**Volume per atom and density across crystals that contain arsenic**

We calculate the volume per atom and density of 10 crystals that contain arsenic with PBE+D3(BJ) in CP2K and collect the values in the table below. We obtain the mean atomic mass from the formula, not from the calculations.

| crystal | structure | volume per atom (Å³) | mean atomic mass (u) | density (g/cm³) |
|---|---|---|---|---|
| Tl4AsF | R-3m | 27.0 | 151.9 | 9.351 |
| AlGaIn8As4P6 | P1 | 25.7 | 75.0 | 4.846 |
| Sn4As3P | Pm-3m | 23.3 | 91.3 | 6.511 |
| As2Te2O | P4/nmm | 22.2 | 84.2 | 6.308 |
| AlIn2BSb2As2 | Cmm2 | 25.8 | 82.6 | 5.309 |
| AlAgPbAs2 | Pmmm | 27.1 | 98.4 | 6.036 |
| Ga5As3P2 | Imm2 | 22.0 | 63.5 | 4.804 |
| Ga3InAs2N2 | Amm2 | 18.0 | 62.7 | 5.791 |
| GaInAsN | P3m1 | 19.3 | 68.4 | 5.875 |
| Al2AsP | Cm | 21.5 | 40.0 | 3.088 |

A larger volume per atom tends to go with a higher mean atomic mass. AlGaIn8As4P6 breaks the pattern relative to As2Te2O. Its volume per atom is larger (25.7 Å³ against 22.2 Å³), and still its mean atomic mass is lower (75.0 u against 84.2 u). The volume per atom ranges from 18.0 Å³ for Ga3InAs2N2 to 27.1 Å³ for AlAgPbAs2. Tl4AsF and AlAgPbAs2 have nearly the same volume per atom (27.0 Å³ and 27.1 Å³) but clearly different mean atomic masses (151.9 u and 98.4 u). Averaged over the 4 crystals that contain gallium, the volume per atom is 21.2 Å³. The remaining crystals average 24.5 Å³. We cannot tell from such calculations whether each of these crystals can be made, and some exist only on paper.